Results for crystals of space group R3m: refractive index and maximum zone-centre phonon frequency without LO shift

The table lists the refractive index and maximum zone-centre phonon frequency without LO shift of 12 crystals of space group R3m. All values come from calculations with PBE in VASP 6.6.1.

```
crystal	long-wavelength refractive index	max. phonon at Γ, no LO shift (cm⁻¹)
CuSbSO	3.2	303.84
CaBi2O4	2.4	498.82
Al4AsP3	2.9	447.50
MgAlGaO4	1.9	684.52
MgZnO2	2.0	527.76
GeSnN2	2.8	755.88
K2ZrAlBO6	1.8	1091.46
AgNO3	1.8	1293.65
BaPbSO	2.6	284.79
Mg2SeS	2.1	364.55
AlBN2	2.2	1006.07
ScAlMgO4	1.9	701.08
```

No crystal here exceeds AgNO3 in maximum zone-centre phonon frequency without LO shift (1293.65 cm⁻¹), and none falls below BaPbSO (284.79 cm⁻¹). As a rule, the maximum zone-centre phonon frequency without LO shift is lower where the refractive index is higher, with some exceptions. GeSnN2 runs against this trend. Its refractive index is higher than that of Mg2SeS (2.8 against 2.1), yet its maximum zone-centre phonon frequency without LO shift is higher (755.88 cm⁻¹ against 364.55 cm⁻¹). Averaged over the 3 crystals that contain nitrogen, the maximum zone-centre phonon frequency without LO shift is 1018.53 cm⁻¹. The remaining crystals average 544.92 cm⁻¹.